### Table of ionisation energy and minimum direct gap for films that contain antimony

The table lists ionisation energy and minimum direct gap for 12 films that contain antimony. All values were calculated with HSEsol in VASP 6.6.1. The calculations use structures relaxed beforehand with r2SCAN.

\begin{tabular}{lrrrr}
\hline
crystal & crystal structure & film & ionisation energy (eV) & minimum direct gap (eV) \\
\hline
ZnSnSb2(110) & I-42d & 8.9 Å & 4.94 & 1.13 \\
RbSbF6(11-20) & R-3 & 15.5 Å & 11.49 & 7.54 \\
Al4InSb4P(100) & I-4 & 9.6 Å & 5.25 & 0.99 \\
Al2Ga3SbAs3N3(10-10) & P31m & 15.4 Å & 4.73 & 0.85 \\
LaZnSbO(100) & P4/nmm & 6.3 Å & 3.23 & 0.80 \\
Ga2In2SbAs3(010) & Cm & 6.3 Å & 5.33 & 1.06 \\
InCdSbS(11-20) & R3m & 6.6 Å & 5.53 & 1.75 \\
Al4GaSb5(11-20) & R3m & 8.7 Å & 5.28 & 1.75 \\
GaIn2Sb3(010) & Imm2 & 20.3 Å & 4.86 & 0.74 \\
GaIn2SbAs2(100) & Imm2 & 8.6 Å & 5.31 & 1.57 \\
B3SbAs2(11-20) & P3m1 & 3.5 Å & 5.77 & 2.19 \\
MgSb2O6(100) & P4\_2/mnm & 9.4 Å & 9.49 & 3.36 \\
\hline
\end{tabular}

Minimum direct gap and ionisation energy tend to rise together. Where the minimum direct gap is larger, the ionisation energy is mostly higher. Al4GaSb5(11-20) goes against this: its minimum direct gap is larger than that of Ga2In2SbAs3(010) (1.75 eV against 1.06 eV), yet its ionisation energy is lower (5.28 eV against 5.33 eV). For ionisation energy, the top value is 11.49 eV, for RbSbF6(11-20). The bottom value is 3.23 eV, for LaZnSbO(100).